This table holds calculated density, density of states near the Fermi level, band gap and mean nearest-neighbour distance for 10 crystals that contain aluminium. The calculations used WC and were run in SIESTA.

| crystal | density (g/cm³) | DOS within 0.2 eV of the Fermi level (states/eV per atom) | band gap (eV) | mean nearest-neighbour distance (Å) |
|---|---|---|---|---|
| AlRh (CsCl type) | 8.11 | 0.27 | 0.0 | 2.59 |
| Al2TeS (P4/mmm) | 4.13 | 0.34 | 0.0 | 2.78 |
| Al3Ag (Cu3Au type) | 4.72 | 0.34 | 0.0 | 2.86 |
| Zn2Al3 (P-3m1) | 4.09 | 0.42 | 0.0 | 2.61 |
| AlGa2As2N (P3m1) | 4.88 | 0.07 | 0.0 | 2.21 |
| LaZn2AlAs (P4/nmm) | 6.19 | 0.32 | 0.0 | 2.67 |
| AlCu3 (I4/mmm) | 7.58 | 0.31 | 0.0 | 2.55 |
| TaAl (P4/mmm) | 10.49 | 0.38 | 0.0 | 2.81 |
| Al2NiAg (R-3m) | 6.40 | 0.37 | 0.0 | 2.56 |
| AlCu2Mo (F-43m) | 7.83 | 1.07 | 0.0 | 2.58 |

Of the crystals in the table, TaAl has the highest density, at 10.49 g/cm³, and Zn2Al3 has the lowest density, at 4.09 g/cm³. I see no clear connection between the mean nearest-neighbour distance and the density of these crystals. AlRh and Zn2Al3 have nearly the same mean nearest-neighbour distance (2.59 Å and 2.61 Å) but clearly different values of the density (8.11 g/cm³ and 4.09 g/cm³).